The table lists the effective hole mass and band gap of 12 crystals that contain hydrogen, as calculated at the LDA level with CP2K. The crystal structures had been relaxed beforehand with HSE06+D3.

<table>
<tr><th>crystal</th><th>structure</th><th>hole mass (mₑ)</th><th>band gap (eV)</th></tr>
<tr><td>H2C4NO</td><td>P2_1/c</td><td>2.801</td><td>3.196</td></tr>
<tr><td>H2C4SN</td><td>P2_1/c</td><td>3.063</td><td>2.952</td></tr>
<tr><td>H4SeCN2</td><td>Pmc2_1</td><td>1.109</td><td>2.849</td></tr>
<tr><td>H2SeC4N</td><td>P2_1/c</td><td>3.470</td><td>2.801</td></tr>
<tr><td>H4SeC7</td><td>Pbca</td><td>1.812</td><td>2.667</td></tr>
<tr><td>H27C17S</td><td>P-1</td><td>3.567</td><td>2.649</td></tr>
<tr><td>H27SeC17</td><td>P-1</td><td>3.345</td><td>2.589</td></tr>
<tr><td>H3C5</td><td>P2_1/c</td><td>1.501</td><td>2.501</td></tr>
<tr><td>H3SeC4</td><td>P2_1/c</td><td>2.705</td><td>2.421</td></tr>
<tr><td>TeH27C17</td><td>P-1</td><td>1.892</td><td>1.940</td></tr>
<tr><td>PH2C8SF3</td><td>P-1</td><td>2.924</td><td>1.593</td></tr>
<tr><td>H15C14SO</td><td>P-1</td><td>2.762</td><td>0.784</td></tr>
</table>

No systematic dependence of the effective hole mass on the band gap can be discerned from these data. For H4SeC7 and H27C17S, the band gap is nearly identical (2.667 eV and 2.649 eV), but the effective hole mass differs markedly (1.812 mₑ and 3.567 mₑ).

With LDA, band gaps are generally obtained smaller than the measured values. Such calculations leave open whether all of these crystals can be produced, and some of them exist only on paper.